## Crystals of space group Cm and their calculated minimum direct gaps

For 9 crystals of space group Cm, the minimum direct gaps were computed at the PBE+D4 level with CP2K 2026.2. The results are collected in the table. All crystal structures had first been relaxed with PBEsol before the values were calculated. Unlike the other values, the mean atomic mass follows from the chemical formula.

| crystal | minimum direct gap (eV) | mean atomic mass (u) |
|---|---|---|
| AlIn5N6 | 0.215 | 57.1 |
| Cd6TeSe2S3 | 0.513 | 88.0 |
| Al2Ga2As3P | 1.031 | 56.1 |
| Al2InAs2P | 1.369 | 58.3 |
| Al2AsP | 1.804 | 40.0 |
| Al3Ga5N8 | 2.747 | 33.9 |
| AlGaO3 | 3.298 | 28.9 |
| Cs2BrClO6 | 3.964 | 47.7 |
| KLaC2O6 | 4.685 | 29.8 |

Crystals with a higher mean atomic mass tend to have a smaller minimum direct gap. This tendency is not followed by Cs2BrClO6 and Al3Ga5N8. Although Cs2BrClO6 has the higher mean atomic mass (47.7 u against 33.9 u), its minimum direct gap is larger (3.964 eV against 2.747 eV). A mean minimum direct gap of 3.982 eV is found for the 3 crystals that contain oxygen, compared with 1.280 eV for the remainder.